The entries of the following table give the density of states near the Fermi level and formation energy of 13 crystals of space group R-3m, as computed with PBE in VASP 6.6.1.

| crystal | DOS within 0.2 eV of the Fermi level (states/eV per atom) | formation energy (eV/atom) |
|---|---|---|
| Ti4TaC5 | 0.2 | -0.8675 |
| Ti3NbC4 | 0.3 | -0.8408 |
| Ti2Ta2VC5 | 0.3 | -0.7246 |
| Nb2SiC | 0.7 | -0.4548 |
| Al4CoAg | 0.5 | -0.1866 |
| Ni3Ag2P | 0.7 | -0.1204 |
| FeCuSi4 | 0.3 | -0.1202 |
| NbW4 | 0.4 | -0.0568 |
| RhRu | 1.1 | 0.0512 |
| Li4Tl2TeC | 0.3 | 0.1412 |
| ZrCu | 1.1 | 0.1579 |
| Cu5Ru2 | 0.9 | 0.1764 |
| Cr3In2 | 1.1 | 0.3497 |

Of the crystals listed, Cr3In2 has the highest formation energy (0.3497 eV/atom), while the lowest formation energy belongs to Ti4TaC5 (-0.8675 eV/atom). The formation energy and the density of states near the Fermi level broadly rise together. Where the formation energy is higher, the density of states near the Fermi level is usually higher too.

A counterexample is provided by Li4Tl2TeC, whose formation energy of 0.1412 eV/atom is higher than the -0.4548 eV/atom of Nb2SiC, while its density of states near the Fermi level of 0.3 states/eV per atom is lower than that of Nb2SiC, which is 0.7 states/eV per atom. Comparing Ni3Ag2P with FeCuSi4 is instructive here: their formation energy differs only slightly, -0.1204 eV/atom against -0.1202 eV/atom, while their density of states near the Fermi level is clearly different, 0.7 states/eV per atom against 0.3 states/eV per atom. Averaged over the 3 crystals that contain titanium, the formation energy is -0.8110 eV/atom, compared with -0.0062 eV/atom for the others.